I used CP2K 2026.2 with LDA to calculate the minimum optical phonon frequency, volume per atom, density and maximum zone-centre phonon frequency without LO shift of the 10 crystals that contain mercury in this table.

| crystal | min. optical phonon at Γ (cm⁻¹) | volume per atom (Å³) | density (g/cm³) | max. phonon at Γ, no LO shift (cm⁻¹) |
|---|---|---|---|---|
| Zn2InHg (F-43m) | 54.6 | 19.27 | 9.6 | 102.09 |
| LaHg2 (P6/mmm) | 49.1 | 24.67 | 12.1 | 123.08 |
| CdHgI4 (P-4m2) | 20.7 | 38.36 | 5.9 | 170.36 |
| HgCdSe2 (P3m1) | 25.7 | 27.85 | 7.0 | 189.16 |
| ZnHgSe2 (P6_3mc) | 22.3 | 24.83 | 7.1 | 236.28 |
| CdHgTeS (Pmm2) | 25.6 | 28.90 | 6.8 | 246.76 |
| Zn2HgSbP (P4mm) | 22.1 | 22.25 | 7.2 | 257.87 |
| Zn2HgBiP (P4mm) | 13.4 | 23.14 | 8.2 | 274.01 |
| TiCu2HgTe4 (I-42m) | 36.0 | 27.67 | 6.6 | 292.49 |
| ZnHgSeS (P3m1) | 18.4 | 23.18 | 6.8 | 324.69 |

- LaHg2 has the highest density in the table, 12.1 g/cm³, and CdHgI4 has the lowest density, 5.9 g/cm³.
- On the whole, the density is lower where the volume per atom is larger.
- An exception is LaHg2: its volume per atom is larger than that of Zn2HgSbP (24.67 Å³ against 22.25 Å³), yet its density is higher (12.1 g/cm³ against 7.2 g/cm³).
- Why LaHg2 is denser than Zn2HgSbP despite its larger volume per atom: its atoms are heavier on average (180.03 u against 96.82 u). As density is mean atomic mass over volume per atom, this is the whole explanation.

LDA usually gives volumes slightly smaller than measured, so the densities here are likely slightly too high.